Using GPAW 26.7.0 with rSCAN, ionisation energy and band gap were computed for 8 films with (10-10) faces, and these values make up the table below. These values were computed on structures relaxed beforehand with PBEsol.

```
crystal           crystal structure                    film  ionisation energy (eV)  band gap (eV)
Ge(10-10)                  P6_3/mmc         6.9 Å, H-capped                     4.7           1.17
GaInCu2O4(10-10)              P-3m1                  13.6 Å                     5.1           0.61
BP(10-10)                  wurtzite                  11.0 Å                     5.2           0.70
GaP(10-10)                        –  10 Å, P at the surface                     5.6           1.67
GaAs(10-10)                wurtzite                   3.5 Å                     5.6           2.06
AlP(10-10)                 wurtzite                  16.7 Å                     6.0           2.13
Sc2GaInO6(10-10)              P-3m1                   8.7 Å                     6.2           2.52
LiGaS2(10-10)                 P-3m1                  18.3 Å                     6.7           1.70
```

- As a rule, though not without exceptions, a larger band gap goes together with a higher ionisation energy in this table.
- AlP(10-10) runs against this trend. Its band gap is larger than that of LiGaS2(10-10) (2.13 eV against 1.70 eV), yet its ionisation energy is lower (6.0 eV against 6.7 eV).
- The ionisation energy ranges from 4.7 eV for Ge(10-10) up to 6.7 eV for LiGaS2(10-10).